The table lists 14 crystals that contain aluminium together with their formation energy, mean nearest-neighbour distance and minimum direct gap, as calculated with AM05 in VASP 6.6.1.

| crystal | structure | formation energy (eV/atom) | mean nearest-neighbour distance (Å) | minimum direct gap (eV) |
|---|---|---|---|---|
| AlGa4Sb5 | I-4m2 | -0.1218 | 2.66 | 0.21 |
| Al3BP2N2 | P-4m2 | -0.7118 | 1.95 | 0.35 |
| Al2Ga2InAs5 | Imm2 | -0.3207 | 2.48 | 0.68 |
| GaAlAs2 | P3m1 | -0.3551 | 2.46 | 0.73 |
| Al4CdAs4Te | R3m | -0.3447 | 2.50 | 0.76 |
| Al3Sb2P | Imm2 | -0.1920 | 2.48 | 0.85 |
| GaAlAs2 | Cm | -0.3553 | 2.45 | 0.96 |
| AlGaInP3 | P3m1 | -0.3568 | 2.39 | 1.14 |
| Mg2AlCuSe4 | I-42m | -0.8712 | 2.45 | 1.43 |
| AlGa4P5 | I-4m2 | -0.4327 | 2.36 | 1.52 |
| Al2GaInN4 | Cm | -0.7431 | 1.93 | 1.77 |
| AlAgS2 | P3m1 | -0.6473 | 2.40 | 1.93 |
| YAl2InN4 | Cm | -0.8757 | 1.96 | 2.01 |
| LiAlSe2 | I-42d | -1.0389 | 2.44 | 3.06 |

Of the crystals in the table, AlGa4Sb5 has the highest formation energy, at -0.1218 eV/atom, and LiAlSe2 the lowest, at -1.0389 eV/atom. Where the minimum direct gap is larger, the formation energy is usually lower. A case that breaks the pattern is Al3Sb2P next to Al3BP2N2. Its minimum direct gap is larger, 0.85 eV compared with 0.35 eV, and still its formation energy is higher, -0.1920 eV/atom compared with -0.7118 eV/atom. If we take only the 3 crystals that contain nitrogen, their mean formation energy is -0.7769 eV/atom, while the rest of the table averages -0.4579 eV/atom.